Calculations with BEEF-vdW, carried out in VASP, provided the volume per atom, density and formation energy of the 20 crystals that contain gallium given in the table.

\begin{tabular}{lrrr}
\hline
crystal & volume per atom (Å³) & density (g/cm³) & formation energy (eV/atom) \\
\hline
Ga3InP4 (Pm-3m) & 18.503 & 5.0 & 0.0674 \\
GaIn3P4 (Pm-3m) & 20.630 & 5.4 & 0.0665 \\
GaFe2Co (F-43m) & 11.927 & 8.4 & -0.1457 \\
ZnGa3N4 (P-43m) & 12.055 & 5.7 & -0.1501 \\
Ga8Sb7P (P3m1) & 29.257 & 5.1 & -0.1665 \\
GaFeCo2 (Heusler) & 11.779 & 8.6 & -0.2303 \\
Ga5Sb2As3 (Imm2) & 26.610 & 5.1 & -0.2594 \\
GaNi5As (P4/mmm) & 12.524 & 8.3 & -0.2804 \\
Ga4SbP3 (P6\_3mc) & 23.127 & 4.4 & -0.3102 \\
Ga4NiIr3 (Im-3m) & 14.097 & 13.5 & -0.3428 \\
Ga2CuAgTe2Se2 (C2) & 27.715 & 5.4 & -0.3538 \\
AlGaIn2Te4 (I-42m) & 32.819 & 5.3 & -0.3703 \\
Ga2CuAgTe2SeS (P1) & 26.651 & 5.3 & -0.3719 \\
Ga2Fe2S5 (P-3m1) & 20.011 & 3.8 & -0.4824 \\
AlGaIn2Se4 (I-42m) & 27.615 & 4.8 & -0.6207 \\
AlGaIr2 (P4/mmm) & 14.080 & 14.2 & -0.6577 \\
V2GaInO8 (P2) & 10.858 & 5.3 & -2.0266 \\
NbGaO4 (C2/m) & 12.925 & 4.9 & -2.3778 \\
TaNbGa2O8 (Cm) & 12.932 & 5.8 & -2.4188 \\
LaGaO3 (cubic perovskite) & 12.107 & 7.0 & -2.6800 \\
\hline
\end{tabular}

Of the crystals listed, Ga3InP4 has the highest formation energy (0.0674 eV/atom) and LaGaO3 the lowest formation energy (-2.6800 eV/atom). For the crystals in the table, the volume per atom gives no clear indication of the formation energy.